Calculated outward shift of the neighbours and defect formation energy of tungsten vacancies

The outward shift of the neighbours and defect formation energy given here for 15 tungsten vacancies were calculated, with rev-vdW-DF2 as the method and VASP as the code.

```
crystal    crystal structure                                                                 defect  mean outward shift of neighbours (Å)  defect formation energy (eV)
WMoO4                  P-6m2    W vacancy, +2% biaxial strain in the (0001) plane, cell of 23 atoms                                 0.102                         5.091
NbWS4                  P-6m2                                            W vacancy, cell of 23 atoms                                 0.044                         6.077
W2Te2SeS                P3m1                     W vacancy (next to 3 S and 3 Se), cell of 23 atoms                                 0.038                         4.676
W2TeS3                  P3m1                              W vacancy (next to 6 S), cell of 23 atoms                                 0.037                         5.913
W3MoSe4S4               Pmm2                              W vacancy (site 1 of 3), cell of 23 atoms                                 0.032                         6.293
W2Se3S                Pmn2_1                     W vacancy (next to 3 S and 3 Se), cell of 23 atoms                                 0.019                         4.914
W2Te3Se                 P3m1                    W vacancy (next to 3 Se and 3 Te), cell of 23 atoms                                 0.004                         2.969
WMoTe2Se2               P3m1                                            W vacancy, cell of 23 atoms                                 0.000                         2.973
W2TeSe2S                P3m1                    W vacancy (next to 3 Se and 3 Te), cell of 23 atoms                                -0.002                         2.952
W2Mo2SeS7               P3m1                     W vacancy (next to 3 S and 3 Se), cell of 35 atoms                                -0.033                         5.097
WMoSe3S                 P3m1                                            W vacancy, cell of 23 atoms                                -0.044                         4.591
WMoSe4                  Pmmn                                            W vacancy, cell of 23 atoms                                -0.053                         4.668
W3MoTe8                 Pmm2                              W vacancy (site 2 of 3), cell of 23 atoms                                -0.078                         2.373
WMoTe4                 P-6m2                                            W vacancy, cell of 23 atoms                                -0.079                         2.365
WSe2                P6_3/mmc  W vacancy, −4.5% biaxial strain in the (0001) plane, cell of 23 atoms                                -0.097                         2.785
```

The outward shift of the neighbours and the defect formation energy broadly follow each other in this table: where one is larger, the other is mostly higher. An example that does not fit is the W vacancy in WMoO4, whose outward shift of the neighbours (0.102 Å) is larger than that of the W vacancy in W3MoSe4S4 (0.032 Å), although its defect formation energy (5.091 eV) is lower than that of the W vacancy in W3MoSe4S4 (6.293 eV).

The defect energies are given for neutral defects, with atoms exchanged with the pure elements.